Calculated density of states near the Fermi level and maximum shift of a host atom across point defects in crystals that contain zirconium

Listed below are 7 point defects in crystals that contain zirconium with their density of states near the Fermi level and maximum shift of a host atom, all calculated with PBE+D3(BJ) in VASP.

| crystal | crystal structure | defect | DOS within 0.4 eV of the Fermi level (states/eV per atom) | max. shift of a host atom (Å) |
|---|---|---|---|---|
| ZrPtTeSe3 | P3m1 | Zr interstitial, cell of 25 atoms | 0.44 | 2.734 |
| ZrTe2 | CdI2 type | H interstitial, cell of 28 atoms | 0.35 | 0.275 |
| ZrHfTe2S2 | Pm | Zr-on-Hf antisite (site 2 of 2), cell of 24 atoms | 0.22 | 0.036 |
| ZrHf2TeS5 | P3m1 | H interstitial, cell of 37 atoms | 0.17 | 0.157 |
| ZrSe3 | P2_1/m | Se interstitial, cell of 33 atoms | 0.17 | 0.883 |
| ZrHf4TeSe9 | P3m1 | Cu interstitial, cell of 46 atoms | 0.17 | 0.085 |
| ZrCl3 | P6_3/mcm | N interstitial, cell of 25 atoms | 0.13 | 1.085 |

In this set, knowing the maximum shift of a host atom of a crystal says little about its density of states near the Fermi level. Mean maximum shift of a host atom: 0.093 Å for the 3 crystals that contain hafnium, 1.244 Å for the others.